This table covers 6 crystals that contain aluminium. It shows the estimated Vickers hardness and Poisson's ratio of each. The values were computed with rev-vdW-DF2, using CP2K 2026.2.

```
crystal,estimated Vickers hardness (GPa),Poisson's ratio
Al3SbAs2 (Imm2),5.45,0.25
AlSb (zinc blende),4.36,0.25
AlP (wurtzite),7.05,0.26
Al2In2SbP3 (Amm2),4.92,0.27
Al3AsP2 (I-4m2),6.75,0.26
AlAs (zinc blende),6.09,0.25
```

Of all crystals here, AlP has the highest estimated Vickers hardness. Its value is 7.05 GPa. The lowest estimated Vickers hardness is that of AlSb, at 4.36 GPa. No clear link between the Poisson's ratio and the estimated Vickers hardness appears in this table. The mean estimated Vickers hardness is 4.91 GPa for the 3 crystals that contain antimony. It is 6.63 GPa for the others.